## Calculated maximum zone-centre phonon frequency without LO shift, formation energy and volume per atom for crystals of two elements

Below are the maximum zone-centre phonon frequency without LO shift, formation energy and volume per atom for 8 crystals of two elements, calculated with PBE as implemented in VASP.

\begin{tabular}{lrrr}
\hline
crystal & max. phonon at Γ, no LO shift (cm⁻¹) & formation energy (eV/atom) & volume per atom (Å³) \\
\hline
Mg2Bi (P6/mmm) & 240.2 & 0.05 & 26.361 \\
MgCd2 (cubic Laves) & 212.6 & 0.00 & 22.888 \\
NaAg2 (P6/mmm) & 162.4 & 0.00 & 20.442 \\
MgZn2 (cubic Laves) & 266.8 & -0.12 & 16.739 \\
Ta2B (CdI2 type) & 636.2 & -0.38 & 14.678 \\
HfSi (Cmmm) & 309.6 & -0.46 & 17.668 \\
WO3 (P-42\_1m) & 1014.5 & -2.17 & 14.348 \\
Sc2O3 (P-3m1) & 535.7 & -3.43 & 11.276 \\
\hline
\end{tabular}

On the whole, a larger volume per atom goes along with a lower maximum zone-centre phonon frequency without LO shift in this set. The trend breaks for Mg2Bi relative to NaAg2, where a larger volume per atom (26.361 Å³ rather than 20.442 Å³) comes with a maximum zone-centre phonon frequency without LO shift that is higher, namely 240.2 cm⁻¹ rather than 162.4 cm⁻¹. WO3 has the highest maximum zone-centre phonon frequency without LO shift in the table at 1014.5 cm⁻¹, while NaAg2 has the lowest at 162.4 cm⁻¹.